The table brings together 9 sheets that contain chlorine and their electron affinity, ionisation energy and band gap, every figure the result of a calculation with r2SCAN+D3(BJ), run in GPAW. Each structure had first been relaxed with PBE+D3(BJ), a separate method from that used for the calculations themselves.

```
crystal,form,electron affinity (eV),ionisation energy (eV),band gap (eV)
MgZnCl4,2 layers,3.09,8.28,5.19
CdCl2,5 layers,4.15,8.32,4.17
CuCl2,3 layers,6.42,7.13,0.71
ZnCdCl4,2 layers,3.65,8.21,4.56
Al2PCl,2 layers,5.35,6.30,0.95
CaCl2,"turned 180°, Cl over Cl",2.29,8.47,6.18
ZnCl2,5 layers,3.52,8.03,4.51
CaCdCl4,2 layers,3.81,8.42,4.61
Mg2ZnCl6,single layer,2.65,8.46,5.80
```

For band gap, CaCl2 sits at the upper end of the table with 6.18 eV and CuCl2 at the lower end with 0.71 eV. The electron affinity and the band gap pull in opposite directions for most of these crystals, a larger electron affinity generally coming with a smaller band gap.

The trend is not without exceptions. The electron affinity of CaCdCl4 is larger than that of ZnCl2, 3.81 eV compared with 3.52 eV, but the band gap of CaCdCl4 is larger: 4.61 eV against 4.51 eV. A mean band gap of 5.01 eV for the 4 crystals that contain zinc compares with 3.32 eV for all the others.